What the table holds is the maximum zone-centre phonon frequency without LO shift, minimum optical phonon frequency and mean nearest-neighbour distance of 13 crystals that contain germanium, and every value comes from a SevenNet-l3i5 calculation run in SevenNet 0.13.0.

| crystal | max. phonon at Γ, no LO shift (cm⁻¹) | min. optical phonon at Γ (cm⁻¹) | mean nearest-neighbour distance (Å) |
|---|---|---|---|
| Ru4Si3Ge (P2_1) | 436.32 | 74.1 | 2.4044 |
| VWSi3Ge (P4mm) | 476.98 | 135.6 | 2.5734 |
| Ge3Bi2Te3Se3 (C2/m) | 138.69 | -96.2 | 2.8954 |
| Zr2GeO6 (Immm) | 643.45 | -244.2 | 2.1338 |
| TaAlGe2O6 (Fm-3m) | 911.13 | -262.1 | 2.0566 |
| Ge8Te3Se2S3 (C2/m) | 213.96 | -99.4 | 2.6916 |
| Pt8Si5Ge3 (Pm) | 364.14 | -30.0 | 2.4613 |
| VFeIrGe (F-43m) | 218.41 | 82.8 | 2.5805 |
| NiRuGe2 (P2_1) | 279.71 | 85.0 | 2.4324 |
| Ni4PtGe (P-6m2) | 267.67 | -67.0 | 2.4089 |
| Co5Si3Ge2 (P4/mmm) | 336.95 | -47.6 | 2.4224 |
| Ru2SiGe (P4/mmm) | 254.81 | 56.9 | 2.5846 |
| TaSi3Ge2C2 (Pm) | 822.44 | 73.4 | 2.0246 |

Of all the crystals here, Ge3Bi2Te3Se3 gives the largest mean nearest-neighbour distance, 2.8954 Å, and TaSi3Ge2C2 the smallest mean nearest-neighbour distance, 2.0246 Å. As a rough rule in this table, a higher maximum zone-centre phonon frequency without LO shift goes along with a smaller mean nearest-neighbour distance, with some exceptions. Not every pair fits. With 476.98 cm⁻¹, VWSi3Ge has a higher maximum zone-centre phonon frequency without LO shift than Ni4PtGe (267.67 cm⁻¹), and still its mean nearest-neighbour distance of 2.5734 Å is larger than that of Ni4PtGe, 2.4089 Å.

A negative value in this phonon table is shorthand for an imaginary frequency. Once you have one of those, you know the structure wouldn't stay in this form.